Table of substitution energy and change in volume per atom for point defects in crystals that contain zirconium

For 11 point defects in crystals that contain zirconium, I ran MACE-MPA-0 calculations in MACE and collected the substitution energy and change in volume per atom in the table below.

```
crystal    crystal structure                      defect  substitution energy (eV)  change in volume (%)
ZrRu               CsCl type  Mn-doped, cell of 32 atoms                       1.5                -1.451
ZrWN2                  P-6m2  Ta-doped, cell of 32 atoms                      -1.9                -1.072
ZrTaB4                P6/mmm  Hf-doped, cell of 24 atoms                      -0.1                -0.637
ZrO2                  Pca2_1  Hf-doped, cell of 24 atoms                      -0.6                -0.560
ZrHf3O8                I-42m  Ti-doped, cell of 24 atoms                       1.6                -0.387
Zr2HfTiO8                 Pm   N-doped, cell of 24 atoms                       5.1                 0.414
MgZrN2                  R-3m  In-doped, cell of 28 atoms                       2.5                 1.129
Zr2CN                 P4/mmm   B-doped, cell of 32 atoms                       3.0                 1.526
SrZrO3                  Pnma  Bi-doped, cell of 40 atoms                       7.3                 1.704
ZrHfTi2N4               P2/m  Pb-doped, cell of 32 atoms                       7.1                 2.705
Ba4Zr3O10             I4/mmm  Br-doped, cell of 34 atoms                       3.0                 4.717
```

There is a tendency for the substitution energy to be higher where the change in volume per atom is larger. Hf-doped ZrO2 and Mn-doped ZrRu go against this: the change in volume per atom of Hf-doped ZrO2 is larger (-0.560 % against -1.451 %), yet its substitution energy is lower (-0.6 eV against 1.5 eV). The comparison of Br-doped Ba4Zr3O10 with Bi-doped SrZrO3 likewise goes against the trend. The change in volume per atom of Br-doped Ba4Zr3O10 is larger (4.717 % vs. 1.704 %), yet the substitution energy of Br-doped Ba4Zr3O10 is lower (3.0 eV vs. 7.3 eV). The extremes of the substitution energy are Bi-doped SrZrO3 at 7.3 eV and Ta-doped ZrWN2 at -1.9 eV. All defects here are neutral. Their energies refer to atoms exchanged with the pure elements.